Table of lattice parameter c and volume per atom for crystals of space group I-42d that contain phosphorus

This table collects the calculated lattice parameter c and volume per atom of 6 crystals of space group I-42d that contain phosphorus. All values come from PBE+U calculations carried out in VASP.

```
crystal  c (Å)  volume per atom (Å³)
CdGeP2   11.00                 23.22
MgGeP2   10.77                 22.67
ZnGeP2   10.85                 20.50
MnP2F12  15.08                 13.92
FeP2F12  14.86                 13.50
NiP2F12  15.13                 12.91
```

The values of lattice parameter c span the interval between MgGeP2, with 10.77 Å, and NiP2F12, with 15.13 Å. Crystals with a larger lattice parameter c tend to have a smaller volume per atom. One departure from the tendency involves CdGeP2 and MgGeP2. Although CdGeP2 has the larger lattice parameter c of the two, at 11.00 Å against 10.77 Å, its volume per atom of 23.22 Å³ is larger than the 22.67 Å³ of MgGeP2. Averaged over the 3 crystals that contain germanium, the lattice parameter c is 10.87 Å. For the others the mean is 15.02 Å.